Films that contain phosphorus: electron affinity, ionisation energy and minimum direct gap

Calculated with HSE06@PBE in GPAW, the electron affinity, ionisation energy and minimum direct gap of 12 films that contain phosphorus are summarized in the following table. Structural relaxation had been carried out beforehand with PBE.

| crystal | crystal structure | film | electron affinity (eV) | ionisation energy (eV) | minimum direct gap (eV) |
|---|---|---|---|---|---|
| AlGa3AsP3(010) | Cm | 3.9 Å | 3.4 | 6.1 | 2.77 |
| Ga2AsP(11-20) | – | 8 Å, As at the surface | 3.5 | 5.7 | 2.51 |
| Al4GaAs2P3(100) | Imm2 | 7.9 Å | 3.9 | 6.0 | 2.06 |
| AlGa2InP4(010) | Cm | 5.9 Å | 4.2 | 6.1 | 1.84 |
| Al4As3P(010) | Cm | 10.0 Å | 4.3 | 5.8 | 1.83 |
| AlGaSbP(11-20) | – | 8 Å, Sb at the surface | 3.6 | 5.4 | 1.74 |
| Ga3AsP2(010) | Imm2 | 5.9 Å | 4.6 | 5.5 | 1.66 |
| Ga2InAsP2(100) | Imm2 | 6.1 Å | 4.4 | 5.6 | 1.60 |
| GaInAsP(11-20) | R3m | 10.4 Å | 3.9 | 5.4 | 1.59 |
| InP(10-10) | wurtzite | 14.6 Å | 4.1 | 5.5 | 1.43 |
| MgSnP2(110) | I-42d | 6.3 Å | 4.5 | 5.8 | 1.32 |
| Cd2P3Cl(001) | C2/c | 11.3 Å | 5.0 | 5.4 | 0.54 |

At 5.0 eV, the electron affinity of Cd2P3Cl(001) is the largest in the table. That of AlGa3AsP3(010), 3.4 eV, is the smallest. Across the table, minimum direct gap and electron affinity broadly move in opposite directions. One departure from this trend involves Al4As3P(010) and GaInAsP(11-20): although the minimum direct gap of Al4As3P(010) is larger (1.83 eV versus 1.59 eV), its electron affinity, 4.3 eV, is larger than that of GaInAsP(11-20), 3.9 eV. Separating the 8 crystals that contain gallium from the rest gives mean electron affinities of 3.9 eV and 4.5 eV, respectively.